The table below lists the mean nearest-neighbour distance and density of 7 crystals of the Cu3Au type that contain lead, calculated with PBE in GPAW. Mean atomic masses were derived from the formulas, not obtained from the calculations.

| crystal | mean nearest-neighbour distance (Å) | mean atomic mass (u) | density (g/cm³) |
|---|---|---|---|
| K3Pb | 4.0602 | 81.12 | 2.846 |
| Ca3Pb | 3.5925 | 81.86 | 4.146 |
| NaPb3 | 3.4933 | 161.15 | 8.877 |
| MgPb3 | 3.4617 | 161.48 | 9.141 |
| SrPb3 | 3.5670 | 177.30 | 9.174 |
| AlPb3 | 3.4491 | 162.15 | 9.280 |
| Pt3Pb | 2.9173 | 198.11 | 18.739 |

At the top of the mean nearest-neighbour distance range sits K3Pb with 4.0602 Å. At the bottom is Pt3Pb with 2.9173 Å. Density and mean nearest-neighbour distance tend to move in opposite directions here, with some exceptions. Compare SrPb3 with NaPb3. The density of SrPb3 is higher (9.174 g/cm³ against 8.877 g/cm³), yet its mean nearest-neighbour distance (3.5670 Å) is larger than that of NaPb3 (3.4933 Å).

PBE usually gives volumes slightly larger than measured, and so densities slightly too low.